Crystals that contain bismuth: effective electron mass and minimum direct gap

I ran PBE calculations in GPAW with local orbitals on 6 crystals that contain bismuth to get their effective electron mass and minimum direct gap. The table gives the results. Mean atomic masses follow from the formulas and are given here only for comparison.

```
crystal           mean atomic mass (u)  electron mass (mₑ)  minimum direct gap (eV)
BiSb3Te5Se (Cm)                    129                0.14                      0.4
Ca2Mg4Bi3As (Cm)                    88                0.05                      0.4
TaBi3O7 (P-1)                       84                1.33                      2.6
Bi3AsO7 (P-1)                       74                0.88                      2.1
Bi3PO7 (P-1)                        70                0.67                      2.2
BiSbO4 (I4_1/a)                     66                0.71                      2.2
```

On the whole, the minimum direct gap is larger where the effective electron mass is larger. An exception I find is Bi3AsO7, whose effective electron mass (0.88 mₑ) is larger than that of Bi3PO7 (0.67 mₑ) while its minimum direct gap (2.1 eV) is smaller than that of Bi3PO7 (2.2 eV).